Set out below are the surface energy and mean nearest-neighbour distance of 13 films that contain oxygen. Every value was calculated with MACE, using MACE-MPA-0.

| crystal | crystal structure | film | surface energy (J/m²) | mean nearest-neighbour distance (Å) |
|---|---|---|---|---|
| Na2LiSbO4(11-20) | P-6m2 | 5.4 Å | 0.2 | 1.967 |
| Ba2CuO3(001) | Immm | 19.4 Å | 0.4 | 2.215 |
| TiIrO4(010) | Cmmm | 12.9 Å | 0.6 | 1.960 |
| SnSiO4(100) | P-42_1m | 8.9 Å | 0.8 | 1.762 |
| NaLuO2(001) | I4_1/amd | 10.1 Å | 0.9 | 2.215 |
| GeSnO4(010) | P2_1/c | 9.4 Å | 1.0 | 1.909 |
| SiO2(100) | rutile | 12.7 Å | 1.0 | 1.760 |
| CuScO2(11-20) | P6_3/mmc | 6.4 Å | 1.0 | 1.880 |
| ScNbO4(001) | P2/c | 5.1 Å | 1.0 | 1.921 |
| SrRuO3(001) | Pnma | 5.6 Å | 1.1 | 2.041 |
| Y2O3(11-20) | P-3m1 | 3.6 Å | 1.1 | 2.149 |
| TaCrO4(110) | I4_1md | 4.7 Å | 1.2 | 1.891 |
| HfO2(001) | I4_1/amd | 13.1 Å | 1.2 | 2.072 |

No evident connection between the mean nearest-neighbour distance and the surface energy emerges from these values.